For 9 crystals that contain iodine we ran rev-vdW-DF2 calculations in VASP. The table shows the resulting density and maximum zone-centre phonon frequency without LO shift.

| crystal | density (g/cm³) | max. phonon at Γ, no LO shift (cm⁻¹) |
|---|---|---|
| NiI2 (CdI2 type) | 6.0 | 159.26 |
| MgPbI4 (R-3m) | 5.5 | 279.14 |
| PbIBr (P3m1) | 5.9 | 116.86 |
| Cd2PI (P3m1) | 5.0 | 290.09 |
| Ag2PbSbI (P3m1) | 7.4 | 157.35 |
| PI3 (P6_3) | 4.4 | 282.11 |
| AsI3 (R-3) | 5.1 | 194.57 |
| PbI2 (P6_3mc) | 6.0 | 123.25 |
| SeSI4 (Cmmm) | 4.4 | 262.81 |

The maximum zone-centre phonon frequency without LO shift ranges from 116.86 cm⁻¹ for PbIBr up to 290.09 cm⁻¹ for Cd2PI. On the whole, a higher density goes with a lower maximum zone-centre phonon frequency without LO shift in this table. Expect some exceptions. Compare Ag2PbSbI with PbIBr: Ag2PbSbI has a higher density (7.4 g/cm³ versus 5.9 g/cm³), and still its maximum zone-centre phonon frequency without LO shift of 157.35 cm⁻¹ is higher than the 116.86 cm⁻¹ of PbIBr. Crystals that contain lead (4 of them) have a mean maximum zone-centre phonon frequency without LO shift of 169.15 cm⁻¹, whereas the other crystals average 237.77 cm⁻¹.